**Results of a calculation of band gap and effective electron mass for crystals that contain aluminium**

We calculated the band gap and effective electron mass of 20 crystals that contain aluminium with PBEsol as implemented in CP2K 2026.2, and the table that follows reports the values obtained. All calculations start from crystal structures that had been relaxed beforehand with PBE.

| crystal | structure | band gap (eV) | electron mass (mₑ) |
|---|---|---|---|
| Al3InB2N6 | P3m1 | 1.002 | 0.486 |
| AlInSbP | Cm | 0.373 | 0.059 |
| LaNb2AlO8 | C2 | 2.446 | 2.486 |
| ScAl2InN4 | Ama2 | 2.091 | 0.252 |
| YAl3B2N6 | P3m1 | 2.207 | 1.480 |
| SrZrAl2O6 | R32 | 3.502 | 1.495 |
| LuScAl2O6 | Pmma | 3.662 | 1.436 |
| Al5Sb4As | Imm2 | 0.849 | 0.107 |
| K2NaAlAsP | Ima2 | 1.137 | 0.168 |
| Ba2TaAlO6 | P4/mmm | 0.898 | 0.423 |
| ScAlB2N4 | P-42m | 2.009 | 0.540 |
| Sc3Al4GaN8 | R-3m | 1.249 | 0.373 |
| Al3In3As2P4 | Cm | 1.072 | 0.086 |
| Al3InSb2P2 | Cm | 0.717 | 0.248 |
| AlInO3 | Cc | 2.142 | 0.374 |
| Y2Al3BN6 | P3m1 | 1.151 | 0.246 |
| Sc3AlO6 | R3 | 4.307 | 2.336 |
| YSc2AlN4 | I-4m2 | 0.332 | 0.211 |
| Al5GaAs5P | Pm | 1.174 | 0.307 |
| AlNO4 | P3_121 | 5.110 | 0.554 |

The calculated effective electron mass reaches its largest value for LaNb2AlO8, namely 2.486 mₑ, and its smallest for AlInSbP, namely 0.059 mₑ. A general tendency emerges from the data, in that a larger effective electron mass is usually found in crystals with a larger band gap. An exception to the trend appears when ScAl2InN4 is compared with Al3InB2N6. The band gap of ScAl2InN4, 2.091 eV, is larger than that of Al3InB2N6, 1.002 eV, and still its effective electron mass is smaller, 0.252 mₑ against 0.486 mₑ. Another exception is found when Al3In3As2P4 is compared with Al3InSb2P2. With 1.072 eV against 0.717 eV, Al3In3As2P4 has the larger band gap of the two, yet its effective electron mass is smaller, namely 0.086 mₑ as opposed to 0.248 mₑ for Al3InSb2P2. Averaged over the 7 crystals that contain oxygen, the effective electron mass comes to 1.301 mₑ, compared with 0.351 mₑ for the others.